This table gives 7 crystals of space group Amm2 that contain oxygen with their shear modulus, band gap, volume per atom and bulk modulus, calculated in the unnamed plane-wave code with r2SCAN.

| crystal | shear modulus (GPa) | band gap (eV) | volume per atom (Å³) | bulk modulus (GPa) |
|---|---|---|---|---|
| WMoO6 | 59.78 | 1.853 | 14.1 | 129.80 |
| Mg2ZnCdO4 | 29.31 | 2.005 | 13.4 | 114.94 |
| MgTaVO6 | 21.44 | 2.286 | 15.6 | 65.15 |
| NbGaPb2O6 | 40.93 | 2.553 | 12.9 | 122.36 |
| Ba2TiSnO6 | 90.94 | 2.836 | 13.6 | 137.07 |
| Sr2ZrTiO6 | 71.97 | 3.237 | 13.3 | 142.99 |
| Ba2ZrTiO6 | 88.83 | 3.262 | 14.1 | 138.47 |

Band gap tends to be larger where bulk modulus is higher. WMoO6 and MgTaVO6 go against this: WMoO6 has the higher bulk modulus (129.80 GPa against 65.15 GPa) but the smaller band gap (1.853 eV against 2.286 eV). The 3 crystals that contain titanium have a mean band gap of 3.112 eV, the rest 2.174 eV.